Below you'll find the mean nearest-neighbour distance and shear modulus of 14 crystals of space group C2. Everything was calculated in tblite at the GFN1-xTB level.

| crystal | mean nearest-neighbour distance (Å) | shear modulus (GPa) |
|---|---|---|
| Al2AsP | 2.3877 | 33.18 |
| Si5SnC6 | 1.9287 | 122.97 |
| ScAlGa2In4N8 | 1.9963 | 33.89 |
| Al2Ga2SbAsP2 | 2.4158 | 30.66 |
| Al4GaInAs2P4 | 2.4112 | 29.23 |
| AlGa2As2P | 2.4235 | 32.01 |
| Al3GaIn6P10 | 2.4893 | 29.08 |
| Al3Ga4As7 | 2.4396 | 29.00 |
| Si4Ge6SnPb | 2.4956 | 28.84 |
| In5As2P3 | 2.5902 | 20.74 |
| Al5As2P3 | 2.3883 | 34.72 |
| Al2Ga4As3P3 | 2.4204 | 33.21 |
| Al2GaIn2P5 | 2.4175 | 32.70 |
| Al5Ga2As7 | 2.4267 | 28.45 |

Of all the crystals listed, Si5SnC6 comes out with the highest shear modulus, 122.97 GPa, while In5As2P3 has the lowest, 20.74 GPa. Shear modulus and mean nearest-neighbour distance mostly pull in opposite directions in this table. It doesn't hold for Al2Ga4As3P3 compared with Al4GaInAs2P4. Its shear modulus is higher (33.21 GPa against 29.23 GPa), yet its mean nearest-neighbour distance, at 2.4204 Å, is larger than that of Al4GaInAs2P4, at 2.4112 Å.